Listed below are 8 crystals that contain oxygen with their formation energy, density and volume per atom. These are calculated values, obtained with SevenNet-l3i5 in SevenNet 0.13.0. Unlike the other columns, the mean atomic mass is taken from the formula rather than from the calculations. I should add that these calculations say nothing about whether every one of these crystals can be made. Some are known only on paper.

| crystal | structure | formation energy (eV/atom) | density (g/cm³) | volume per atom (Å³) | mean atomic mass (u) |
|---|---|---|---|---|---|
| Sr2ZrTiO6 | P4mm | -3.166 | 5.0 | 13.75 | 41.0 |
| CaSc2ZrO6 | I-42m | -3.140 | 4.2 | 12.46 | 31.7 |
| LaYNb2O8 | P2 | -3.078 | 5.6 | 13.39 | 45.1 |
| SiO2 | P6_3/mmc | -2.788 | 1.9 | 17.29 | 20.0 |
| Ca2LaNbO6 | Fm-3m | -2.697 | 4.2 | 16.07 | 40.8 |
| BaSrCuO3 | Pmmn | -2.010 | 5.7 | 16.31 | 56.1 |
| MgZn2SnO4 | P3m1 | -1.573 | 5.0 | 13.94 | 42.2 |
| SnPbSO2 | Amm2 | -0.865 | 7.4 | 17.43 | 78.0 |

The volume per atom and the formation energy tend to rise together: crystals with a larger volume per atom mostly show a higher formation energy. This does not hold for SiO2 and MgZn2SnO4. The volume per atom of SiO2 is larger, at 17.29 Å³ against 13.94 Å³, but its formation energy is lower, at -2.788 eV/atom against -1.573 eV/atom. The highest formation energy belongs to SnPbSO2 (-0.865 eV/atom), and the lowest formation energy to Sr2ZrTiO6 (-3.166 eV/atom).